Table contents: maximum atomic spin moment, mean nearest-neighbour distance and band gap of 10 crystals of space group Fm-3m that contain fluorine, from r2SCAN calculations performed with the unnamed plane-wave code.

```
crystal    max. spin moment of an atom (μB)  mean nearest-neighbour distance (Å)  band gap (eV)
CeTl3F6                                0.83                                2.529           0.00
Cs3CoF6                                3.10                                2.294           0.00
Rb3CeF6                                0.93                                2.552           0.70
Cs3CeF6                                0.93                                2.599           0.96
HfVF6                                  2.42                                2.008           2.39
MnZnF6                                 2.57                                1.830           2.59
Cs2TlMoF6                              1.71                                2.371           2.63
ZrMnF6                                 4.25                                2.025           3.46
CaMnF6                                 2.55                                1.858           3.51
SrMnF6                                 2.56                                1.880           3.61
```

The data show a general trend of mean nearest-neighbour distance falling with increasing maximum atomic spin moment. Cs3CoF6 deviates from this trend: its maximum atomic spin moment (3.10 μB) exceeds that of CaMnF6 (2.55 μB), yet its mean nearest-neighbour distance (2.294 Å) is larger than that of CaMnF6 (1.858 Å). The mean nearest-neighbour distance of Cs3CeF6, 2.599 Å, is the maximum of the set. The minimum, 1.830 Å, belongs to MnZnF6.